Listed below are 10 crystals of space group Pm that contain phosphorus together with their Debye temperature, formation energy and Young's modulus, as calculated with PET-OMAD-S in UPET 0.3.1.

| crystal | elastic Debye temperature (K) | formation energy (eV/atom) | Young's modulus (GPa) |
|---|---|---|---|
| AlSb3As3P | 241.73 | -0.0072 | 64.3 |
| In2AsP | 257.39 | -0.1956 | 72.3 |
| AlGa3Sb3P | 266.44 | -0.1538 | 72.8 |
| Al3SbAs3P | 298.32 | -0.2048 | 69.5 |
| TaNbSbPS2 | 331.40 | -0.7515 | 129.4 |
| TaNb3BiAsP2 | 359.66 | -0.5736 | 195.1 |
| AlGa3As2P2 | 364.19 | -0.3906 | 102.3 |
| AlGaAsP | 380.20 | -0.4214 | 101.1 |
| Al4AsP3 | 433.21 | -0.2586 | 90.0 |
| Al2GaBP2N2 | 641.41 | -0.5854 | 187.9 |

In this set, no crystal exceeds AlSb3As3P in formation energy (-0.0072 eV/atom), and none falls below TaNbSbPS2 (-0.7515 eV/atom). The Young's modulus and the formation energy broadly run against each other: where the Young's modulus is higher, the formation energy is usually lower. A counterexample is provided by AlGa3Sb3P and Al3SbAs3P. With a Young's modulus of 72.8 GPa, AlGa3Sb3P lies above Al3SbAs3P at 69.5 GPa, but its formation energy, at -0.1538 eV/atom, is higher than the -0.2048 eV/atom found for Al3SbAs3P. A further exception involves TaNb3BiAsP2 and TaNbSbPS2: TaNb3BiAsP2 has the higher Young's modulus (195.1 GPa against 129.4 GPa), yet its formation energy is higher than that of TaNbSbPS2 (-0.5736 eV/atom against -0.7515 eV/atom). If we separate out the 7 crystals that contain aluminium, their mean formation energy comes to -0.2888 eV/atom, while the rest average -0.5069 eV/atom.